**Band gaps of crystals that contain antimony**

Using PBE0 in PySCF, band gaps were calculated for 12 crystals that contain antimony, and the table gives the results. All structures come from an earlier relaxation with PBEsol, a different method. Unlike the other columns, the mean atomic mass comes from the formula, not from the calculations.

| crystal | mean atomic mass (u) | band gap (eV) |
|---|---|---|
| In3SbAs2 (P3m1) | 102.68 | 0.00 |
| BiSb (P2/c) | 165.37 | 0.00 |
| In3SbP2 (I-4m2) | 88.03 | 1.19 |
| InSbTe3 (Cm) | 123.88 | 1.30 |
| AlIn2Sb3 (P3m1) | 103.65 | 1.41 |
| AlIn3Sb4 (Pmm2) | 107.31 | 1.46 |
| InAlSb2 (P-4m2) | 96.33 | 1.96 |
| Li5SbO (F-43m) | 24.64 | 2.04 |
| Al3SbAs2 (P3m1) | 58.76 | 2.09 |
| Al4Sb3As (Cm) | 68.52 | 2.12 |
| Al3SbAsP (Cm) | 51.43 | 2.14 |
| AlSb (wurtzite) | 74.37 | 2.26 |

The 7 crystals that contain aluminium have a mean band gap of 1.92 eV, the others one of 0.91 eV. A tendency is clear: where the band gap is larger, the mean atomic mass is mostly lower. AlSb runs against this: its band gap is larger than that of Li5SbO (2.26 eV against 2.04 eV), yet its mean atomic mass, 74.37 u, is higher than the 24.64 u of Li5SbO.